**Films with (100) faces: band gap, ionisation energy and electron affinity**

The band gap, ionisation energy and electron affinity given here for 13 films with (100) faces are computed values. They come from PBE0@PBE calculations carried out with GPAW. The atomic positions and cell shapes were taken from a prior PBEsol relaxation.

| crystal | crystal structure | film | band gap (eV) | ionisation energy (eV) | electron affinity (eV) |
|---|---|---|---|---|---|
| HfO2(100) | I4_1/amd | 4.0 Å | 6.71 | 8.71 | 2.002 |
| ZrO2(100) | Pca2_1 | 10.5 Å | 6.19 | 8.92 | 2.725 |
| GaPO4(100) | I-4 | 9.9 Å | 5.95 | 10.27 | 4.323 |
| SiGeO4(100) | P-42_1m | 8.6 Å | 5.65 | 10.20 | 4.550 |
| GeSnO4(100) | P-42_1m | 4.6 Å | 5.03 | 10.20 | 5.168 |
| SrCaO4(100) | I422 | 4.9 Å | 5.00 | 5.75 | 0.747 |
| AlInO3(100) | C2/m | 6.3 Å | 4.93 | 8.32 | 3.397 |
| LiSbBr2F2(100) | Pmn2_1 | 3.9 Å | 4.84 | 7.85 | 3.011 |
| K2PtH4(100) | I4/mmm | 8.5 Å | 4.66 | 6.38 | 1.721 |
| MgSiN2(100) | Pna2_1 | 10.6 Å | 4.24 | 6.11 | 1.873 |
| GaInO3(100) | C2/m | 19.1 Å | 4.10 | 8.30 | 4.202 |
| Si2Ge3Sn(100) | I-4m2 | 8.1 Å, H-capped | 2.16 | 5.05 | 2.883 |
| Cd4HgTe5(100) | I-4 | 15.4 Å | 2.10 | 5.94 | 3.842 |

There is a tendency for band gap and ionisation energy to move in the same direction. Crystals with a larger band gap mostly show a higher ionisation energy. SrCaO4(100) and GaInO3(100) run against this trend. SrCaO4(100) has the larger band gap (5.00 eV against 4.10 eV). Yet its ionisation energy is lower, at 5.75 eV against 8.30 eV. Another exception is found for HfO2(100) and SiGeO4(100). The band gap of HfO2(100) is larger, at 6.71 eV compared with 5.65 eV for SiGeO4(100). Yet the ionisation energy of HfO2(100) is lower, at 8.71 eV compared with 10.20 eV.